Calculated surface energy and work function for films with (010) faces that contain nitrogen

The values of surface energy and work function shown here for 11 films with (010) faces that contain nitrogen come from LDA calculations carried out in Quantum ESPRESSO 7.5.

\begin{tabular}{lrrrr}
\hline
crystal & crystal structure & film & surface energy (J/m²) & work function (eV) \\
\hline
TaNb2CN2(010) & Immm & 8.8 Å & 1.7 & 3.69 \\
Os2P2NCl(010) & Pc & 16.8 Å & 0.6 & 5.42 \\
Ta2VCN2(010) & Amm2 & 8.9 Å & 4.0 & 4.49 \\
ScInN2(010) & C2/m & 4.8 Å & 2.6 & 4.39 \\
HfTiN2(010) & C2/m & 4.6 Å & 3.4 & 3.75 \\
Li2TaNbN4(010) & C2/m & 4.6 Å & 2.8 & 4.49 \\
Ta2NbCN2(010) & Amm2 & 18.2 Å & 3.8 & 4.69 \\
TaNbN2(010) & Imm2 & 8.6 Å & 3.8 & 5.02 \\
Sc2AlIn3N6(010) & C2/m & 4.8 Å & 2.3 & 3.87 \\
Li2TaSbN4(010) & C2/m & 6.1 Å & 2.0 & 5.47 \\
Ta2NbN3(010) & Ima2 & 8.9 Å & 3.7 & 4.78 \\
\hline
\end{tabular}

Knowing the work function of a crystal in this table tells one little about its surface energy. The work function of Os2P2NCl(010) and of Li2TaSbN4(010) is nearly identical, at 5.42 eV and 5.47 eV, yet the surface energy is 0.6 J/m² for Os2P2NCl(010) and 2.0 J/m² for Li2TaSbN4(010).